Results for crystals with the fluorite structure: density of states near the Fermi level and Fermi velocity

Here we turn to 10 crystals with the fluorite structure. Their density of states near the Fermi level and Fermi velocity, as listed in the table, come from calculations with r2SCAN performed in Quantum ESPRESSO. Before these calculations, all structures were relaxed with PBE. The column for mean atomic mass stands apart from the others, being derived from the formula rather than calculated.

| crystal | mean atomic mass (u) | DOS within 0.2 eV of the Fermi level (states/eV per atom) | mean Fermi velocity (×10⁵ m/s) |
|---|---|---|---|
| CrH2 | 18.0 | 0.3 | 5.0 |
| NiSi2 | 38.3 | 0.3 | 7.4 |
| NbH2 | 31.6 | 0.3 | 5.6 |
| HfH2 | 60.2 | 0.4 | 2.8 |
| ZrH2 | 31.1 | 0.4 | 2.7 |
| TiH2 | 16.6 | 0.5 | 2.0 |
| TiSi2 | 34.7 | 0.7 | 5.5 |
| RuSi2 | 52.4 | 0.7 | 5.8 |
| MoSi2 | 50.7 | 0.7 | 4.7 |
| CoMo2 | 83.6 | 1.0 | 4.2 |

Within this set, NiSi2 shows the highest Fermi velocity and TiH2 the lowest. In this set, knowing the Fermi velocity of a crystal says little about its density of states near the Fermi level. In the series TiH2 2.0 ×10⁵ m/s, ZrH2 2.7 ×10⁵ m/s, HfH2 2.8 ×10⁵ m/s, one element is replaced at each step by the next member down its group, and the Fermi velocity rises each time. Splitting the table, one finds a mean Fermi velocity of 5.8 ×10⁵ m/s among the 4 crystals that contain silicon and of 3.7 ×10⁵ m/s among the others.